VASP 6.6.1 calculations with PBE gave the density and volume per atom of the 12 crystals of space group C2/m set out in the table. The column of mean atomic mass comes from the chemical formula, not from the calculations.

| crystal | density (g/cm³) | volume per atom (Å³) | mean atomic mass (u) |
|---|---|---|---|
| AlNi5 | 7.939 | 11.17 | 53 |
| HfTi2C3 | 7.798 | 11.01 | 52 |
| FeGe | 7.723 | 13.81 | 64 |
| VWSi4 | 7.240 | 13.27 | 58 |
| HfTi6N7 | 6.727 | 9.94 | 40 |
| AlInAg2O4 | 6.578 | 13.30 | 53 |
| Co3RuSi8 | 5.192 | 13.39 | 42 |
| Ga6SbPS4 | 4.972 | 19.46 | 58 |
| Y2HfTiO7 | 4.947 | 15.75 | 47 |
| YSc2N3 | 4.832 | 12.65 | 37 |
| ZrHf2SnS8 | 4.765 | 23.91 | 69 |
| LiCu3Ru2S6 | 4.253 | 19.27 | 49 |

The volume per atom is largest for ZrHf2SnS8 (23.91 Å³) and smallest for HfTi6N7 (9.94 Å³). Taken across the table, the crystals with the higher density mostly show the smaller volume per atom. Compare FeGe and YSc2N3. Although FeGe has the higher density (7.723 g/cm³, with 4.832 g/cm³ for YSc2N3), its volume per atom is larger, at 13.81 Å³ against 12.65 Å³. Although FeGe has more volume per atom than YSc2N3, it comes out denser. The reason is the mean atomic mass: 64 u for FeGe against 37 u for YSc2N3.